The table lists the density of states near the Fermi level and Fermi velocity of 10 crystals that contain tantalum, as calculated with PBE in ABINIT. Relaxation of the crystal structures had been carried out with PBEsol in advance. Values of the mean atomic mass derive from the formula rather than from the calculations.

| crystal | structure | DOS within 0.2 eV of the Fermi level (states/eV per atom) | mean Fermi velocity (×10⁵ m/s) | mean atomic mass (u) |
|---|---|---|---|---|
| Ta3Cu | Cu3Au type | 1.157 | 3.805 | 152 |
| TaRh3 | Cu3Au type | 0.517 | 5.399 | 122 |
| TaAl | C2/m | 0.546 | 4.069 | 104 |
| HfTaSi2 | Immm | 0.403 | 6.530 | 104 |
| HfTaSi2 | Pmmm | 0.495 | 6.006 | 104 |
| HfTaCN | R3m | 0.291 | 7.869 | 96 |
| TaNbSi2 | Immm | 0.468 | 7.530 | 83 |
| ZrTaSi2 | Immm | 0.454 | 6.220 | 82 |
| TaVH | Cm | 0.623 | 4.444 | 78 |
| TiTaSi2 | Immm | 0.477 | 5.530 | 71 |

Crystals with a higher Fermi velocity tend to have a lower density of states near the Fermi level. HfTaSi2 (Pmmm) does not follow this tendency. Compared with TiTaSi2, it has the higher Fermi velocity (6.006 ×10⁵ m/s against 5.530 ×10⁵ m/s), but the higher density of states near the Fermi level (0.495 states/eV per atom against 0.477 states/eV per atom). The highest Fermi velocity in the table is found for HfTaCN (7.869 ×10⁵ m/s), the lowest for Ta3Cu (3.805 ×10⁵ m/s).